**A table of crystals of three elements with their density, shear modulus, elastic constant C11 and volume per atom**

We calculated the density, shear modulus, elastic constant C11 and volume per atom for 9 crystals of three elements with PBE in CP2K 2026.2. The results are given in the table.

| crystal | structure | density (g/cm³) | shear modulus (GPa) | C11 (GPa) | volume per atom (Å³) |
|---|---|---|---|---|---|
| TiFeTe | half-Heusler | 7.444 | 71.2 | 268.89 | 17.201 |
| CsHgF3 | cubic perovskite | 6.282 | 17.0 | 79.31 | 20.645 |
| SiGe5N8 | F-43m | 5.925 | 169.6 | 362.27 | 10.075 |
| GeSnO3 | cubic perovskite | 5.912 | 72.8 | 260.47 | 13.445 |
| ZnCdSe2 | R3m | 5.192 | 19.2 | 77.36 | 26.846 |
| Cs2PtI6 | Fm-3m | 4.952 | 4.2 | 11.71 | 45.545 |
| ScAlN2 | P4/mmm | 4.076 | 169.2 | 465.92 | 10.179 |
| Ca2PbH6 | P-3m1 | 3.780 | 23.7 | 69.15 | 14.323 |
| Li3NbTe4 | P-43m | 3.598 | 4.9 | 21.98 | 36.011 |

In this set, the elastic constant C11 ranged from 11.71 GPa for Cs2PtI6 to 465.92 GPa for ScAlN2. The table showed a tendency for the elastic constant C11 to be higher in crystals whose shear modulus was higher. This did not hold for Ca2PbH6 and CsHgF3. Although the shear modulus was higher for Ca2PbH6 (23.7 GPa) than for CsHgF3 (17.0 GPa), the elastic constant C11 of Ca2PbH6 (69.15 GPa) was lower than that of CsHgF3 (79.31 GPa).

With PBE, calculated volumes are usually a little too large, so the densities came out slightly low.